Quantum ESPRESSO 7.5 calculations with PBEsol give the electron affinity, ionisation energy and band gap of the 8 films with (010) faces listed here. Structures were relaxed beforehand with PBE.

```
crystal           crystal structure                    film  electron affinity (eV)  ionisation energy (eV)  band gap (eV)
SiGeO4(010)                P2_12_12                   7.0 Å                   4.500                   7.198            2.7
Cd3Te2Se(010)                  Imm2                  13.8 Å                   4.372                   5.356            1.0
LiSbSe2(010)                     Cm                  11.4 Å                   4.412                   5.029            0.6
Ge2TeS(010)                      Cm                   8.1 Å                   4.082                   4.990            0.9
Nb2Se3(010)                  P2_1/m                   5.2 Å                   4.480                   4.771            0.3
In3SbP2(010)                   Imm2                  13.1 Å                   4.280                   4.636            0.4
Ga3SbP2(010)                   Imm2                  12.2 Å                   4.136                   4.584            0.4
La2YSc2InN6(010)                  –  7 Å, La at the surface                   1.654                   2.078            0.4
```

The band gap ranges from 0.3 eV for Nb2Se3(010) to 2.7 eV for SiGeO4(010). Crystals with a larger band gap mostly have a higher ionisation energy as well. Ga3SbP2(010) and Nb2Se3(010) run against this trend. The band gap of Ga3SbP2(010) is larger (0.4 eV against 0.3 eV), but its ionisation energy is lower (4.584 eV against 4.771 eV).